Table of elastic constant C11, maximum zone-centre phonon frequency without LO shift, longitudinal speed of sound and minimum optical phonon frequency for crystals that contain sodium

For 12 crystals that contain sodium, the table gives elastic constant C11, maximum zone-centre phonon frequency without LO shift, longitudinal speed of sound and minimum optical phonon frequency as calculated with PET-OMat-S in UPET.

| crystal | structure | C11 (GPa) | max. phonon at Γ, no LO shift (cm⁻¹) | longitudinal speed of sound (km/s) | min. optical phonon at Γ (cm⁻¹) |
|---|---|---|---|---|---|
| Na2BeSnS4 | I-4 | 72.09 | 508.1 | 4.532 | 94 |
| NaHgSb | P4/nmm | 30.83 | 145.2 | 2.178 | 38 |
| NaTiBrN | R3m | 148.49 | 401.1 | 5.273 | 82 |
| NaYInAg | P4mm | 45.34 | 156.9 | 2.522 | 72 |
| Na3As | P6_3/mmc | 41.92 | 200.6 | 3.994 | 57 |
| Na3I2Br | P-6m2 | 26.61 | 188.3 | 2.724 | 27 |
| NaAuCl2 | P4/mmm | 42.10 | 217.8 | 2.789 | 35 |
| NaLi2P | Heusler | 69.59 | 339.1 | 6.360 | 180 |
| NaLi2As | Heusler | 58.71 | 317.5 | 4.846 | 146 |
| NaZnP | half-Heusler | 98.81 | 278.6 | 4.468 | 161 |
| KNa2P | Heusler | 36.15 | 161.4 | 4.322 | 113 |
| NaAl2AgTe4 | I-4 | 45.60 | 307.3 | 3.189 | 28 |

A higher maximum zone-centre phonon frequency without LO shift tends to go with a higher elastic constant C11. Compare Na3As with NaYInAg: maximum zone-centre phonon frequency without LO shift 200.6 cm⁻¹ against 156.9 cm⁻¹, elastic constant C11 41.92 GPa against 45.34 GPa. The maximum zone-centre phonon frequency without LO shift of Na3As is higher, and still its elastic constant C11 is lower. The elastic constant C11 is highest for NaTiBrN and lowest for Na3I2Br, at 148.49 GPa and 26.61 GPa.